Using PBE+D3(BJ) calculations run in VASP, the density and mean nearest-neighbour distance were determined for 9 crystals that contain indium. The results are shown below. The mean atomic mass given in the table is not a calculated result but follows directly from the chemical formula.

| crystal | structure | mean atomic mass (u) | density (g/cm³) | mean nearest-neighbour distance (Å) |
|---|---|---|---|---|
| InB3N4 | Imm2 | 25 | 3.698 | 1.526 |
| Al5InAs3N3 | P3m1 | 43 | 4.389 | 2.091 |
| In2CdSiO6 | P-6m2 | 47 | 5.967 | 1.951 |
| AlInS3 | Cm | 48 | 3.818 | 2.392 |
| VInP2Cl2 | Amm2 | 50 | 3.505 | 2.406 |
| VInP2Cl2 | P-6m2 | 50 | 3.830 | 2.547 |
| GaIn3As2P2 | Amm2 | 78 | 5.078 | 2.502 |
| MgIn2Se4 | R-3m | 81 | 4.998 | 2.583 |
| Al2Ga5InTe8 | P3m1 | 96 | 5.207 | 2.602 |

- The mean atomic mass and the mean nearest-neighbour distance broadly rise together. Where the mean atomic mass is higher, the mean nearest-neighbour distance is usually larger too.
- The trend does not hold for every pair. For In2CdSiO6 the mean atomic mass is 47 u, higher than the 43 u of Al5InAs3N3, but the mean nearest-neighbour distance of In2CdSiO6 is 1.951 Å, which is smaller than the 2.091 Å found for Al5InAs3N3.
- Of the crystals listed, Al2Ga5InTe8 has the largest mean nearest-neighbour distance (2.602 Å), while the smallest mean nearest-neighbour distance belongs to InB3N4 (1.526 Å).